## Mean nearest-neighbour distance and work function for films with (100) faces

Below are 9 films with (100) faces with their mean nearest-neighbour distance and work function. All values come from LDA calculations run in GPAW.

| crystal | crystal structure | film | mean nearest-neighbour distance (Å) | work function (eV) |
|---|---|---|---|---|
| TaNb2W3(100) | – | 10 Å, Ta at the surface | 2.6681 | 4.3 |
| Nb2W3Mo2(100) | C2/m | 4.9 Å | 2.6101 | 4.2 |
| NbAs2(100) | C2/m | 8.1 Å | 2.5972 | 4.8 |
| WMoSi4(100) | C2/m | 15.6 Å | 2.5451 | 4.6 |
| NbMoAs2(100) | Imm2 | 8.3 Å | 2.5103 | 4.6 |
| W3Si4Ge2(100) | – | 12 Å, Si at the surface | 2.5091 | 4.9 |
| PtW3Si3Ge2(100) | – | 12 Å, Pt at the surface | 2.4963 | 4.9 |
| Ga3Ru(100) | P4_2/mnm | 16.0 Å | 2.4265 | 4.4 |
| NiAs2(100) | Pnnm | 4.7 Å | 2.2216 | 5.1 |

- At the two ends of the work function range are NiAs2(100), with 5.1 eV, and Nb2W3Mo2(100), with 4.2 eV.
- Sorting by work function roughly reverses the order by mean nearest-neighbour distance: a larger work function mostly goes with a smaller mean nearest-neighbour distance.
- The tendency does not hold for NbAs2(100) and Ga3Ru(100). With a work function of 4.8 eV against 4.4 eV, NbAs2(100) still has a mean nearest-neighbour distance of 2.5972 Å, which is larger than the 2.4265 Å of Ga3Ru(100).
- The 4 crystals that contain niobium have a mean work function of 4.5 eV, the others one of 4.8 eV.